**Volume per atom and density of crystals that contain strontium**

Calculations with HSE06, run in VASP, gave the volume per atom and density of 8 crystals that contain strontium, which are listed in the table.

| crystal | structure | volume per atom (Å³) | density (g/cm³) |
|---|---|---|---|
| SrAs2S6 | P-31m | 23.4 | 3.394 |
| SrCa2AsN | P4/mmm | 23.1 | 3.688 |
| SrO | zinc blende | 21.8 | 3.939 |
| SrZnO2 | R-3m | 19.0 | 4.033 |
| SrSnS3 | cubic perovskite | 24.7 | 4.062 |
| SrCrO2 | P4/mmm | 13.7 | 5.208 |
| SrRu2O6 | P-31m | 13.6 | 5.236 |
| SrHfN2 | R-3m | 14.1 | 8.643 |

Crystals with a larger volume per atom mostly had a lower density. Comparing SrSnS3 with SrCa2AsN went against the tendency: the volume per atom of SrSnS3 was larger (24.7 Å³ against 23.1 Å³), yet its density was higher (4.062 g/cm³ against 3.688 g/cm³). Although SrSnS3 had the larger volume per atom, it was the denser of the two because its atoms were heavier on average, at 60.50 u against 51.34 u for SrCa2AsN. SrSnS3 gave the largest volume per atom of all the crystals listed (24.7 Å³), and SrRu2O6 gave the smallest volume per atom (13.6 Å³).